## Calculated band gaps for crystals of space group R3m

For 9 crystals of space group R3m, the table gives the band gaps as calculated with PBE0 in the unnamed code. Structures were not relaxed with the method used here but earlier, with PBE. The mean atomic mass is not a result of the calculations. It follows directly from the formula.

| crystal | mean atomic mass (u) | band gap (eV) |
|---|---|---|
| Ga4SbAsP2 | 67 | 0.832 |
| Sc2SeC | 45 | 2.188 |
| AlInP2 | 51 | 2.774 |
| Ga4In3Sb4As3 | 95 | 0.000 |
| Cd3Hg2SeS4 | 95 | 1.539 |
| Zn2Cd2Te3Se | 102 | 1.907 |
| CrAgSe2 | 79 | 1.583 |
| ZnAlInO4 | 39 | 4.151 |
| ScInCdO4 | 48 | 3.264 |

A larger band gap mostly goes with a lower mean atomic mass in this table. Against this tendency, Zn2Cd2Te3Se has a larger band gap than Ga4SbAsP2 (1.907 eV against 0.832 eV) and still a higher mean atomic mass (102 u against 67 u). At the top of the range of band gap is ZnAlInO4 with 4.151 eV. At the bottom is Ga4In3Sb4As3 with 0.000 eV.